We ran PET-OMat-S calculations in UPET on 12 crystals of three elements, and what you see in the table are the resulting mean nearest-neighbour distance and density. The mean atomic mass isn't something we calculated. It follows directly from the formula.

| crystal | mean atomic mass (u) | mean nearest-neighbour distance (Å) | density (g/cm³) |
|---|---|---|---|
| AuTe2Cl (Cmcm) | 121.9 | 2.85 | 7.1 |
| MnCd3Te4 (P-43m) | 112.8 | 2.79 | 5.3 |
| Ti3NbMo4 (P4/mmm) | 77.5 | 2.75 | 8.0 |
| Si3Sn2Pb3 (Cm) | 117.9 | 2.62 | 6.2 |
| Mg3TeC (Pm-3m) | 42.5 | 2.43 | 3.9 |
| Zn3Cu3P4 (P-43m) | 51.1 | 2.38 | 5.0 |
| Co3Ru2Si10 (I4/mmm) | 44.0 | 2.36 | 5.3 |
| Zr3HfN4 (Imm2) | 63.5 | 2.28 | 8.8 |
| GaIn5N6 (P-4m2) | 60.7 | 2.14 | 6.6 |
| Nb2AlN3 (C2/m) | 42.5 | 2.09 | 6.9 |
| Ti3Al3C5 (P6_3/mmc) | 25.9 | 2.06 | 4.0 |
| NbMoO5 (Amm2) | 38.4 | 1.93 | 4.5 |

If you sort by mean atomic mass, you'll see that the mean nearest-neighbour distance mostly goes up along with it, so a higher mean atomic mass tends to come with a larger mean nearest-neighbour distance. Not every crystal fits, though. GaIn5N6 has a mean atomic mass of 60.7 u against 42.5 u for Mg3TeC, but its mean nearest-neighbour distance, at 2.14 Å, is smaller than the 2.43 Å of Mg3TeC. We can write down one more exception with Zr3HfN4 and Zn3Cu3P4. The mean atomic mass is higher for Zr3HfN4, 63.5 u compared with 51.1 u for Zn3Cu3P4. For mean nearest-neighbour distance, though, the value of Zr3HfN4, 2.28 Å, is smaller than the value of Zn3Cu3P4, 2.38 Å. The mean nearest-neighbour distance spans from 1.93 Å for NbMoO5 up to 2.85 Å for AuTe2Cl.